The following density and volume per atom of 10 crystals that contain rubidium were calculated with the unnamed code at the PBE level. Mean atomic masses are taken from the formulas, not from the calculations.

```
crystal      structure  density (g/cm³)  mean atomic mass (u)  volume per atom (Å³)
RbOs             Fd-3m             10.0                   138                22.936
Rb4S3            Pm-3m              2.4                    63                42.888
RbAg3           I4/mmm              6.8                   102                25.105
Rb3Sc2N3          P4mm              3.1                    49                25.605
Rb2Ag     antifluorite              2.7                    93                56.577
RbBr         NiAs type              3.2                    83                43.138
RbYP              Pmmm              2.1                    68                54.304
Rb2Ag3          P6/mmm              3.2                    99                51.892
RbIr3         P6_3/mmc              9.4                   166                29.362
Rb2Al           rutile              1.8                    66                60.972
```

Crystals with a larger volume per atom mostly have a lower density, though not without exception. The tendency does not hold for Rb2Ag3 and Rb4S3. With a larger volume per atom (51.892 Å³ against 42.888 Å³), Rb2Ag3 still has a higher density (3.2 g/cm³ against 2.4 g/cm³).

The higher density of Rb2Ag3 compared with Rb4S3 comes from heavier atoms, not from closer packing. The mean atomic mass is 99 u against 63 u, which outweighs the larger volume per atom of Rb2Ag3. Rb2Al has the largest volume per atom in the table (60.972 Å³), and RbOs has the smallest volume per atom (22.936 Å³). Similar volumes per atom (25.105 Å³ for RbAg3, 25.605 Å³ for Rb3Sc2N3) come here with clearly different densities, 6.8 g/cm³ and 3.1 g/cm³.